**Density of states near the Fermi level and change in volume per atom for a set of nickel-doped crystals**

We calculated density of states near the Fermi level and change in volume per atom for 12 nickel-doped crystals with r2SCAN. The unnamed code was used for all runs. The results are listed below.

| crystal | crystal structure | defect | DOS within 0.4 eV of the Fermi level (states/eV per atom) | change in volume (%) |
|---|---|---|---|---|
| Hf4Co7Ge6 | Im-3m | Ni-doped, cell of 34 atoms | 0.51 | 0.437 |
| V5S4 | I4/m | Ni-doped, cell of 27 atoms | 0.57 | 0.116 |
| LaRu4P12 | Im-3 | Ni-doped, cell of 34 atoms | 0.13 | -0.596 |
| Al4RhRu3 | Im-3m | Ni-doped, cell of 32 atoms | 0.62 | -0.605 |
| PtRu2 | Immm | Ni-doped, cell of 27 atoms | 0.91 | -0.646 |
| Cu3Sn | P6_3/mmc | Ni-doped, cell of 24 atoms | 0.29 | -0.667 |
| CuSn | NiAs type | Ni-doped, cell of 32 atoms | 0.29 | -0.686 |
| MgPd2Pt5 | I4/mmm | Ni-doped, cell of 32 atoms | 0.96 | -0.773 |
| CuPSe | Pnma | Ni-doped, cell of 24 atoms | 0.27 | -1.035 |
| MnAlGe | P4/nmm | Ni-doped, cell of 24 atoms | 0.40 | -1.456 |
| PdSe2 | Pa-3 | Ni-doped, cell of 24 atoms | 0.57 | -1.835 |
| Au5Sn | R32 | Ni-doped, cell of 24 atoms | 0.40 | -2.443 |

For these crystals, the density of states near the Fermi level and the change in volume per atom appear unrelated.